Here are 9 crystals that contain niobium with their volume per atom, elastic constant C11, formation energy and shear modulus. The values come from r2SCAN calculations run in the unnamed plane-wave code.

```
crystal,volume per atom (Å³),C11 (GPa),formation energy (eV/atom),shear modulus (GPa)
AgNbO3 (Fd-3m),14.125,197.6,-2.008,60.09
HfNb3N4 (P-6m2),10.870,597.7,-1.427,196.57
HfNb2CN2 (P-3m1),11.275,484.4,-1.267,167.93
Hf2TaNbC4 (P4/mmm),11.769,563.4,-0.941,216.46
Ta2NbP3 (P-3m1),16.132,305.9,-0.563,92.42
Nb2V2Si4As3P (I4mm),14.988,352.5,-0.550,105.29
NbMoN (P3m1),12.953,375.3,-0.514,84.03
TaNbGe (I4/mmm),17.304,213.9,-0.372,56.17
Ta2NbGe3 (P-3m1),17.916,253.9,0.004,74.07
```

On the whole, shear modulus goes up with elastic constant C11: where the elastic constant C11 is higher, the shear modulus tends to be higher too. Compare HfNb3N4 and Hf2TaNbC4: HfNb3N4 has an elastic constant C11 of 597.7 GPa and Hf2TaNbC4 one of 563.4 GPa, so HfNb3N4 has the higher elastic constant C11. Its shear modulus is lower, though: 196.57 GPa for HfNb3N4, 216.46 GPa for Hf2TaNbC4. For the 3 crystals that contain hafnium, the elastic constant C11 averages 548.5 GPa. The others average 283.2 GPa. The elastic constant C11 runs from 197.6 GPa for AgNbO3 up to 597.7 GPa for HfNb3N4.